# Calculated effective electron mass, effective hole mass, birefringence and refractive index for crystals of space group P4/nmm

This table lists the effective electron mass, effective hole mass, birefringence and refractive index of 10 crystals of space group P4/nmm, calculated with PBEsol in VASP.

| crystal | electron mass (mₑ) | hole mass (mₑ) | birefringence, extraordinary less ordinary index | long-wavelength refractive index |
|---|---|---|---|---|
| SrCdF4 | 0.57 | 2.5 | -0.006 | 1.601 |
| SrClF | 0.54 | 1.4 | -0.019 | 1.730 |
| RbKS | 0.31 | 1.7 | 0.038 | 1.876 |
| Li2TiSiO5 | 2.00 | 1.5 | -0.062 | 1.896 |
| KNaSe | 0.27 | 2.4 | -0.001 | 1.915 |
| LaOF | 0.99 | 2.4 | -0.097 | 1.932 |
| CsKS | 0.30 | 1.6 | 0.064 | 1.937 |
| Li2TiGeO5 | 2.40 | 1.5 | -0.088 | 1.943 |
| YClO | 0.52 | 0.9 | -0.063 | 2.105 |
| LaIO | 0.75 | 0.7 | -0.158 | 2.220 |

Li2TiGeO5 shows the largest effective electron mass in the set, 2.40 mₑ, while KNaSe shows the smallest, 0.27 mₑ. A higher birefringence goes, for most of the crystals, with a smaller effective electron mass. SrCdF4 and YClO run against the tendency: with a birefringence of -0.006 against -0.063, SrCdF4 has the higher birefringence, whereas its effective electron mass, 0.57 mₑ against 0.52 mₑ, is larger. Averaged over the 5 crystals that contain oxygen, the effective electron mass is 1.33 mₑ, while the remaining crystals average 0.40 mₑ.